Calculated band gap and effective electron mass of crystals that contain nitrogen

For 6 crystals that contain nitrogen, the table gives the band gap and effective electron mass as calculated with PBE in VASP. Prior to these calculations, the structures were relaxed with PBEsol. The mean atomic mass is not computed but derived from the chemical formula.

```
crystal     structure  band gap (eV)  electron mass (mₑ)  mean atomic mass (u)
ScAlN2            R3m           3.03                 1.8                    25
ZrSi2N4           R3m           2.17                 0.8                    29
RbTiCuN2        P-4m2           0.91                 0.4                    45
ScGaN2           P3m1           2.47                 0.3                    36
ScAl2Ga3N6       P31m           2.79                 0.2                    33
Ge2SnN4          Imma           0.79                 0.2                    46
```

Among these crystals, ScAlN2 has the largest band gap, at 3.03 eV, and Ge2SnN4 the smallest band gap, at 0.79 eV. A higher mean atomic mass mostly goes with a smaller band gap.

Compared with ZrSi2N4, ScGaN2 has the higher mean atomic mass (36 u against 29 u), yet its band gap is larger, at 2.47 eV against 2.17 eV. Averaged over the 3 crystals that contain scandium, the band gap is 2.76 eV. The remaining crystals average 1.29 eV.